### Crystals that contain sodium compared by band gap on the k-point mesh and maximum atomic spin moment

I run r2SCAN calculations in VASP for 13 crystals that contain sodium, and the table shows the resulting band gap on the k-point mesh and maximum atomic spin moment. I relaxed the crystal structures beforehand with PBE+U, a different method from the one behind these values. A gap below 0.1 eV counts as zero. I include the mean atomic mass for comparison, but it comes straight from the formula, not from the calculations.

```
crystal       structure  gap on the k-point mesh (eV)  mean atomic mass (u)  max. spin moment of an atom (μB)
Na14MnNiO9           P3                          0.78                    23                               4.4
NaLiMn2O4          Imma                          0.00                    25                               4.1
NaLa4FeO8          Cmmm                          0.95                    54                               4.1
NaScMnO4           Imma                          1.63                    27                               3.0
Na6MnO5            I4mm                          1.24                    23                               2.9
Na2CrCuF6          Pnnm                          1.33                    28                               2.9
NaCrSi2O6          C2/c                          2.61                    23                               2.9
NaCrAgO3           Fddd                          0.38                    38                               2.8
Na2Nb4Co2O13       C2/m                          1.18                    35                               2.7
NaVGeO4            Pnma                          0.91                    30                               1.8
Na2NiC2O6           R-3                          2.85                    20                               1.7
NaNbV3O9         Pmn2_1                          0.25                    29                               1.1
Na8Ni5O10            Cm                          0.23                    28                               0.5
```

The maximum atomic spin moment ranges from 0.5 μB for Na8Ni5O10 up to 4.4 μB for Na14MnNiO9. Here the maximum atomic spin moment and the mean atomic mass seem unrelated, at least in any way the table makes clear. The mean maximum atomic spin moment is 3.6 μB among the crystals that contain manganese (there are 4) and 2.3 μB among the others.